For 11 tin vacancies, the defect formation energy, maximum shift of a host atom and outward shift of the neighbours were calculated with r2SCAN using the unnamed code, and the results are given below.

```
crystal     crystal structure                                                defect  defect formation energy (eV)  max. shift of a host atom (Å)  mean outward shift of neighbours (Å)
SiGeSn2                  P3m1  Sn vacancy (next to 1 Ge and 3 Sn), cell of 31 atoms                         1.110                          0.586                                 −0.54
Si9GeSn4                  R3m            Sn vacancy (site 2 of 4), cell of 41 atoms                        −0.189                          0.561                                 −0.48
SiGe7Sn2                   Cm  Sn vacancy (next to 3 Ge and 1 Si), cell of 29 atoms                         2.893                          0.510                                 −0.33
SiGe6Sn                  P3m1                          Sn vacancy, cell of 31 atoms                         2.122                          0.408                                 −0.31
SiGeSn                   P3m1           Sn vacancy (next to 4 Ge), cell of 23 atoms                         2.695                          0.503                                 −0.30
Ge3Sn                    Fmm2                          Sn vacancy, cell of 31 atoms                         2.592                          0.472                                 −0.25
BeCdSn2As4              I-42m                          Sn vacancy, cell of 31 atoms                         3.975                          0.205                                 −0.20
Pt3Sn4                   R-3m            Sn vacancy (7-fold site), cell of 27 atoms                         1.101                          0.225                                 −0.04
SiGeSn2O8                  P2            Sn vacancy (site 1 of 2), cell of 47 atoms                        11.850                          0.149                                  0.03
Mg2SnS3                  Immm                          Sn vacancy, cell of 29 atoms                        −0.307                          0.188                                  0.04
Ba2TiSnO6                Amm2                          Sn vacancy, cell of 39 atoms                        11.528                          0.250                                  0.14
```

The Sn vacancy in Ba2TiSnO6 had the largest outward shift of the neighbours in the table (0.14 Å), and the Sn vacancy in SiGeSn2 had the smallest outward shift of the neighbours (−0.54 Å). Crystals with a larger maximum shift of a host atom mostly had a smaller outward shift of the neighbours. One exception was the Sn vacancy in Ba2TiSnO6: its maximum shift of a host atom was larger than that of the Sn vacancy in BeCdSn2As4 (0.250 Å against 0.205 Å), yet its outward shift of the neighbours was larger (0.14 Å against −0.20 Å). The mean outward shift of the neighbours was −0.31 Å for the 7 crystals that contain germanium, and −0.01 Å for the rest.

Defect energies were given for neutral defects, with atoms exchanged with the pure elements.